## Crystals that contain phosphorus, computed transverse speed of sound and band gap

Below are transverse speed of sound and band gap of 11 crystals that contain phosphorus. The values come from PW91 calculations run in SIESTA.

```
crystal	structure	transverse speed of sound (km/s)	band gap (eV)
TaNbP2	Imm2	3.576	0.0
LaP	rock salt	2.985	0.0
In2SbP	R3m	2.126	0.0
Ca3GeP	Pm-3m	3.045	0.0
AlIn2SbP2	I-4m2	2.542	0.3
InP	wurtzite	2.619	0.5
Al3P2N	I-4m2	4.676	0.8
Mg3P2	P-3m1	3.535	1.3
MgSiP2	I-42d	3.879	1.4
Li3P	Fm-3m	4.788	1.5
Al4As3P	Cm	3.590	1.5
```

Transverse speed of sound and band gap tend to rise together: where transverse speed of sound is higher, band gap is usually larger. TaNbP2 and InP go against this tendency. TaNbP2 has the higher transverse speed of sound (3.576 km/s against 2.619 km/s), yet its band gap is smaller: 0.0 eV against 0.5 eV. TaNbP2 (3.576 km/s) and Al4As3P (3.590 km/s) are close in transverse speed of sound, yet their band gap is 0.0 eV and 1.5 eV.